The table lists density and maximum zone-centre phonon frequency without LO shift for 13 crystals that contain aluminium, calculated with MACE-MPA-0+D3(BJ) in MACE. Unlike the other columns, the mean atomic mass does not come from the calculations but from the formula.

```
crystal            mean atomic mass (u)  density (g/cm³)  max. phonon at Γ, no LO shift (cm⁻¹)
Al6SbAs5 (P3m1)                   54.86            3.863                                   376
Al2SbP (P-4m2)                    51.67            3.574                                   380
AlGaP2Se8 (C2)                    65.87            4.305                                   396
Al2TeSe (P-6m2)                   65.13            3.965                                   400
AlIn7As2P6 (Pm)                   72.90            4.700                                   411
LaY2AlO6 (Cm)                     43.97            5.333                                   638
SrAl2PbO6 (I-42m)                 44.48            6.816                                   674
Sc3AlGaN5 (I4mm)                  30.16            4.787                                   701
BaAl2SnO6 (R32)                   40.60            5.935                                   740
AlGaO3 (Cm)                       28.94            4.763                                   768
AlClO (Pmmn)                      26.14            2.803                                   775
YScAl2O6 (P-3m1)                  28.38            4.247                                   806
AlGaBN3 (Cm)                      24.92            4.497                                  1079
```

- AlGaBN3 has the highest maximum zone-centre phonon frequency without LO shift, at 1079 cm⁻¹. Al6SbAs5 has the lowest, at 376 cm⁻¹.
- Crystals with a higher maximum zone-centre phonon frequency without LO shift tend to have a lower mean atomic mass.
- AlIn7As2P6 and Al6SbAs5 do not follow this tendency. AlIn7As2P6 has the higher maximum zone-centre phonon frequency without LO shift (411 cm⁻¹ against 376 cm⁻¹), but its mean atomic mass is higher (72.90 u against 54.86 u).
- Of the crystals listed, 3 contain phosphorus. Their mean maximum zone-centre phonon frequency without LO shift is 396 cm⁻¹, against 696 cm⁻¹ for the others.